## Calculated mean nearest-neighbour distance, density, Young's modulus and elastic constant C33 for crystals that contain rhodium

I ran PBEsol calculations in VASP 6.6.1 for 10 crystals that contain rhodium, and the table collects their mean nearest-neighbour distance, density, Young's modulus and elastic constant C33.

```
crystal   structure  mean nearest-neighbour distance (Å)  density (g/cm³)  Young's modulus (GPa)  C33 (GPa)
SrRh2P2      I4/mmm                                2.514            6.617                    113         98
RhRu3         P-6m2                                2.622           12.614                    474        659
CaRh2Ge2     I4/mmm                                2.581            7.398                    159        178
Al2Rh        P4/mmm                                2.530            5.240                    177        343
In3Rh2        P-3m1                                2.710            9.676                    128        244
TiAlCoRh       P4mm                                2.532            7.592                    200        311
LiLa2Rh2     P4/mbm                                2.883            7.364                     43        112
TaAl2Rh      P4/mmm                                2.751            9.362                    201        238
SrRhAs     P6_3/mmc                                2.700            6.510                     83         89
CoRh      NiAs type                                2.567           10.963                    300        417
```

The highest Young's modulus in the table belongs to RhRu3 (474 GPa), the lowest to LiLa2Rh2 (43 GPa). Sorting by elastic constant C33 puts the crystals roughly, but not exactly, in order of rising Young's modulus. One case against the trend: for Al2Rh the elastic constant C33 is 343 GPa and the Young's modulus is 177 GPa, for TaAl2Rh the elastic constant C33 is 238 GPa and the Young's modulus is 201 GPa. The higher elastic constant C33 here comes with the lower Young's modulus.